### A table of crystals of space group Pnma with their density and volume per atom

We consider 8 crystals of space group Pnma. Their density and volume per atom, given in the table, are results of PET-MAD-S 1.6 calculations carried out in UPET. The mean atomic mass in the table is not a result of the calculations. It follows directly from the chemical formula.

```
crystal,mean atomic mass (u),density (g/cm³),volume per atom (Å³)
SrCaSi,52,2.85,30.236
LaScS3,56,4.04,22.994
YNi,74,6.12,20.038
ZrNbP,72,6.94,17.152
TaIrSi,134,15.22,14.591
NaTaO3,50,7.15,11.701
Ni4B3,38,7.74,8.194
CoB,35,7.69,7.530
```

The highest density in the table belongs to TaIrSi (15.22 g/cm³), the lowest to SrCaSi (2.85 g/cm³). In most cases, the crystals whose volume per atom is larger are those whose density is lower. The tendency does not hold in every case. Compare TaIrSi and CoB: the former has the larger volume per atom (14.591 Å³ against 7.530 Å³), but its density is higher (15.22 g/cm³ against 7.69 g/cm³). The higher density of TaIrSi compared with CoB, despite its larger volume per atom, is explained entirely by the masses of the atoms. For TaIrSi the mean atomic mass is 134 u, and for CoB it is 35 u.